The maximum zone-centre phonon frequency without LO shift, transverse speed of sound and formation energy of 13 crystals of space group Pnma are given in the table. All of them were obtained from calculations with PET-MAD-S 1.6 in UPET 0.3.1.

| crystal | max. phonon at Γ, no LO shift (cm⁻¹) | transverse speed of sound (km/s) | formation energy (eV/atom) |
|---|---|---|---|
| RbTlTe | 117 | 0.99 | -0.8451 |
| TlPbI3 | 119 | 1.06 | -0.9189 |
| KTlTe | 132 | 0.90 | -0.8461 |
| ThPd | 135 | 1.26 | -0.8481 |
| KSn3P3 | 335 | 1.89 | -0.2663 |
| AgSbS | 337 | 1.28 | -0.1428 |
| SnAs2S4 | 373 | 1.45 | -0.2332 |
| CuAsS2 | 375 | 2.23 | -0.2459 |
| HfTaSi | 386 | 2.86 | -0.7419 |
| CuPSe | 415 | 2.53 | -0.1991 |
| TiSi | 448 | 4.72 | -0.8015 |
| SrSi2 | 513 | 2.78 | -0.3930 |
| CsAlH4 | 1804 | 1.39 | -0.2712 |

The transverse speed of sound is highest for TiSi (4.72 km/s) and lowest for KTlTe (0.90 km/s). As a rough guide, the crystals whose maximum zone-centre phonon frequency without LO shift is higher are mostly also the ones whose transverse speed of sound is higher. Compare CsAlH4 with HfTaSi: the maximum zone-centre phonon frequency without LO shift is 1804 cm⁻¹ for CsAlH4 and 386 cm⁻¹ for HfTaSi, so CsAlH4 has the higher maximum zone-centre phonon frequency without LO shift. Even so, its transverse speed of sound of 1.39 km/s is lower than the 2.86 km/s of HfTaSi. If you separate out the 3 crystals that contain silicon, their mean transverse speed of sound is 3.45 km/s, compared with 1.50 km/s for the rest.